**Distance to the site's neighbours and substitution energy of antimony-doped crystals**

We ran rev-vdW-DF2 calculations in CP2K on 12 antimony-doped crystals, and the table shows the resulting distance to the site's neighbours and substitution energy.

| crystal | crystal structure | defect | mean distance to neighbours (Å) | substitution energy (eV) |
|---|---|---|---|---|
| Sn3PbTe4 | Cmmm | Sb-doped, cell of 32 atoms | 3.1708 | 1.0 |
| HfSnTe2S2 | Imma | Sb-doped, cell of 24 atoms | 3.0227 | 1.1 |
| TaWTe4 | P-6m2 | Sb-doped, cell of 24 atoms | 2.9681 | 1.8 |
| Pt3Pb | Cu3Au type | Sb-doped, cell of 32 atoms | 2.8863 | -0.2 |
| TaWSe2S2 | P-6m2 | Sb-doped, cell of 24 atoms | 2.8290 | 2.2 |
| TaSnSe4 | P-3m1 | Sb-doped, cell of 24 atoms | 2.8160 | 1.3 |
| TaSe2 | P6_3/mmc | Sb-doped, cell of 24 atoms | 2.8000 | 3.5 |
| TaWMo2Se8 | Pmm2 | Sb-doped, cell of 24 atoms | 2.7867 | 2.1 |
| Co4SiGe3 | R3 | Sb-doped, cell of 32 atoms | 2.7581 | 2.2 |
| TiSnSe2S2 | P2/m | Sb-doped, cell of 24 atoms | 2.7244 | 0.3 |
| PtTeS | P-3m1 | Sb-doped, cell of 24 atoms | 2.7066 | 0.1 |
| CdGeAs2 | I-42d | Sb-doped, cell of 40 atoms | 2.7049 | 0.9 |

The largest distance to the site's neighbours in the table belongs to Sb-doped Sn3PbTe4 (3.1708 Å), and the smallest to Sb-doped CdGeAs2 (2.7049 Å). We could not find any clear connection between the substitution energy and the distance to the site's neighbours in these crystals.